# Calculated values of maximum zone-centre phonon frequency without LO shift, Poisson's ratio and longitudinal speed of sound across crystals that contain nickel

This table collects the calculated maximum zone-centre phonon frequency without LO shift, Poisson's ratio and longitudinal speed of sound of 10 crystals that contain nickel. The unnamed code serves for all calculations, which use PBEsol.

| crystal | structure | max. phonon at Γ, no LO shift (cm⁻¹) | Poisson's ratio | longitudinal speed of sound (km/s) |
|---|---|---|---|---|
| AlNi4Ge3 | Im-3m | 290.4 | 0.406 | 5.0 |
| CaCoNiSn2 | I-4m2 | 244.2 | 0.379 | 4.0 |
| MnAlNiAu | Pmmm | 323.9 | 0.331 | 4.8 |
| VNi2 | Immm | 278.2 | 0.317 | 6.6 |
| Ni3Sn2Sb | P6/mmm | 250.2 | 0.311 | 4.8 |
| VNiSi | half-Heusler | 337.2 | 0.310 | 7.1 |
| Al5Ni2PtRu2 | P4/mmm | 383.1 | 0.300 | 6.1 |
| Al3NiPt | P3m1 | 385.5 | 0.272 | 5.9 |
| NiRuSi2 | Pmn2_1 | 513.6 | 0.264 | 7.2 |
| Mg4NiO5 | C2/m | 570.5 | 0.216 | 8.7 |

- A higher Poisson's ratio mostly goes with a lower maximum zone-centre phonon frequency without LO shift in this set.
- One exception is AlNi4Ge3: its Poisson's ratio is higher than that of Ni3Sn2Sb (0.406 against 0.311), yet its maximum zone-centre phonon frequency without LO shift is higher (290.4 cm⁻¹ against 250.2 cm⁻¹).
- The Poisson's ratio ranges from 0.216 for Mg4NiO5 to 0.406 for AlNi4Ge3.